## Computed volume per atom and maximum atomic spin moment for crystals that contain germanium

The table below lists the volume per atom and maximum atomic spin moment of 11 crystals that contain germanium, as calculated with PBE+U in VASP 6.6.1.

| crystal | structure | volume per atom (Å³) | max. spin moment of an atom (μB) |
|---|---|---|---|
| CoNi3Ge2O8 | Pmc2_1 | 11.08 | 2.73 |
| CaVGeO5 | C2/c | 12.35 | 1.02 |
| Cd2CoGeO5 | P2_1 | 13.47 | 2.72 |
| EuRh6Si3Ge | P-6m2 | 15.24 | 6.67 |
| VIn6Ge2O9 | I4/mmm | 15.85 | 2.59 |
| Rb2Fe3GeF12 | C2/m | 16.56 | 3.78 |
| Gd2Ni3SiGe | P2_1/c | 17.76 | 6.96 |
| Gd2Pd3Ge2 | Pmma | 20.43 | 6.94 |
| EuIrGe | Pnma | 20.53 | 6.71 |
| Eu2Pd2Ge | Fdd2 | 23.77 | 6.75 |
| Gd2InGe2 | P4/mbm | 23.84 | 6.95 |

At the upper end of the range, Gd2InGe2 reaches a volume per atom of 23.84 Å³. At the lower end stands CoNi3Ge2O8, with 11.08 Å³. Crystals with a larger volume per atom tend to have a larger maximum atomic spin moment as well, although the relation is not strict. The comparison of Eu2Pd2Ge with Gd2Ni3SiGe runs against this tendency. Although the volume per atom of Eu2Pd2Ge is larger, at 23.77 Å³ compared with 17.76 Å³, its maximum atomic spin moment of 6.75 μB is smaller than the 6.96 μB of Gd2Ni3SiGe. Averaged over the 4 crystals that contain oxygen, the volume per atom is 13.19 Å³. For the remaining crystals the mean is 19.73 Å³.